The table below lists the formation energy and minimum direct gap of 8 crystals of space group P31m, which I calculated with PBEsol in GPAW. The mean atomic mass needs no calculation beyond the formula itself.

| crystal | formation energy (eV/atom) | minimum direct gap (eV) | mean atomic mass (u) |
|---|---|---|---|
| Ca6Sb3Br2Cl | −1.44 | 1.456 | 67 |
| Zn3SeS2 | −0.77 | 1.731 | 57 |
| Ca6Bi3Br2Cl | −1.34 | 1.061 | 89 |
| Al3In3SbAs3P2 | −0.28 | 0.736 | 69 |
| Ca6As3Br2Cl | −1.59 | 1.759 | 55 |
| Ca6P3Br2Cl | −1.61 | 2.069 | 44 |
| SiSn5C6 | 0.60 | 1.504 | 58 |
| Pb3SeS2 | −0.42 | 1.084 | 127 |

As a rule in this table, a larger minimum direct gap goes together with a lower mean atomic mass. Pb3SeS2 and Al3In3SbAs3P2 go against this. Pb3SeS2 has the larger minimum direct gap of the two, 1.084 eV compared with 0.736 eV, but its mean atomic mass, 127 u, is higher than the 69 u of Al3In3SbAs3P2. I get the largest minimum direct gap for Ca6P3Br2Cl, at 2.069 eV, and the smallest minimum direct gap for Al3In3SbAs3P2, at 0.736 eV.